**Computed gap between filled and empty levels and maximum shift of a host atom for point defects in crystals that contain lead**

Below are 10 point defects in crystals that contain lead with their gap between filled and empty levels and maximum shift of a host atom, calculated with r2SCAN using the unnamed code.

| crystal | crystal structure | defect | gap between filled and empty levels (eV) | max. shift of a host atom (Å) |
|---|---|---|---|---|
| Sn3PbTe4 | Cmmm | Te-on-Sn antisite (site 2 of 2), cell of 32 atoms | 0.0 | 0.11 |
| Mg3Pb4Se4S3 | R3m | Pb vacancy (site 1 of 4), cell of 41 atoms | 0.0 | 0.16 |
| PbSe | rock salt | F interstitial, cell of 33 atoms | 0.0 | 0.28 |
| Pb6Te2Se3S | P3m1 | Cu interstitial, cell of 49 atoms | 0.0 | 0.48 |
| SnPb5Se2S4 | Cmmm | Sn-on-Se antisite (site 1 of 2), cell of 24 atoms | 0.0 | 0.12 |
| Sn3Pb3Se5S | P3m1 | S interstitial, cell of 37 atoms | 0.5 | 0.99 |
| Mg2SnPbSe4 | Pmm2 | Sn-on-Mg antisite (site 1 of 2), cell of 32 atoms | 0.6 | 0.18 |
| CrPb2O5 | C2/m | H interstitial, cell of 33 atoms | 0.7 | 0.33 |
| CaTi2PbO6 | P4mm | Pb-on-Ca antisite, cell of 40 atoms | 2.4 | 0.17 |
| HfTiPb2O6 | Pmm2 | Hf-on-Ti antisite, cell of 40 atoms | 2.8 | 0.13 |

Crystals that contain oxygen (3 of them) average 2.0 eV in gap between filled and empty levels, against 0.2 eV for the remainder. The gap between filled and empty levels and the maximum shift of a host atom show no clear relation in this table.